# Change in volume per atom and distance to the site's neighbours of point defects in crystals that contain indium

For 12 point defects in crystals that contain indium we calculated the change in volume per atom and distance to the site's neighbours with PBEsol, using the unnamed code, and collected the results in the table below.

```
crystal       crystal structure                                            defect  change in volume (%)  mean distance to neighbours (Å)
In4Ag3Sb                     Pm                                          16.7% Pb                   5.1                           3.1401
In2SeS2                      Cc                                            25% Cl                   1.7                           2.8534
AgInTe2                   I-42d                        Bi-doped, cell of 32 atoms                   0.3                           2.8388
InP                    wurtzite                                          12.5% Sb                   4.1                           2.7314
In4SbAs2P                  P3m1                        Ge-doped, cell of 32 atoms                   0.4                           2.5964
Ga2In5As5P2                 R3m                         S-doped, cell of 42 atoms                   0.3                           2.5868
Al4In3As4P3                 R3m                        Si-doped, cell of 56 atoms                   0.2                           2.5023
Al4GaInAs2P4                 C2                        Ge-doped, cell of 36 atoms                   0.2                           2.4775
GaInAs2                    P3m1                        Zn-doped, cell of 32 atoms                  -2.1                           2.4244
MgIn4HgS8                 F-43m                        Zn-doped, cell of 56 atoms                  -1.0                           2.3685
In2CS                      P3m1  12.5% Sn, +1% biaxial strain in the (0001) plane                   0.6                           2.1607
ScZnInO4                    R3m                        Al-doped, cell of 28 atoms                  -2.9                           2.0184
```

The largest change in volume per atom here is that of In4Ag3Sb with 16.7% Pb, 5.1 %, and the smallest is that of Al-doped ScZnInO4, -2.9 %. As a rule, the distance to the site's neighbours is larger where the change in volume per atom is larger. This is a tendency, not a strict law. In2CS with 12.5% Sn and Si-doped Al4In3As4P3 go against this tendency. In2CS with 12.5% Sn has the larger change in volume per atom of the two (0.6 % against 0.2 %), yet its distance to the site's neighbours (2.1607 Å) is smaller than that of Si-doped Al4In3As4P3 (2.5023 Å).